Table of minimum direct gaps for crystals that contain selenium

The table lists the minimum direct gaps of 11 crystals that contain selenium, calculated with AM05 in Quantum ESPRESSO. These calculations were performed on structures previously relaxed with r2SCAN. The mean atomic mass was not calculated but followed directly from the formula of each crystal.

```
crystal,minimum direct gap (eV),mean atomic mass (u)
Ba5SeS4 (C2/m),2.244,89.4
Sn4Se3S5 (R3m),0.674,72.7
In2Au2SeS3 (C2),1.406,99.8
Pb3TeSe2 (C2/c),0.488,151.2
Ca5SeS4 (C2/m),2.649,40.8
Zn5TeSeS3 (Imm2),1.109,63.0
Pb5SeS4 (C2/m),0.387,124.3
Mg5SeS4 (C2/m),2.496,32.9
LaSeO (Cmce),1.380,78.0
Li2In2SeS3 (C2),1.998,52.3
HgPbSeS (Pmm2),0.930,129.7
```

When the crystals were compared pairwise, the one with the higher mean atomic mass usually had the smaller minimum direct gap. For Ba5SeS4 and Zn5TeSeS3, the relation was reversed: Ba5SeS4 had the higher mean atomic mass (89.4 u, compared with 63.0 u), yet its minimum direct gap (2.244 eV) was larger than that of Zn5TeSeS3 (1.109 eV).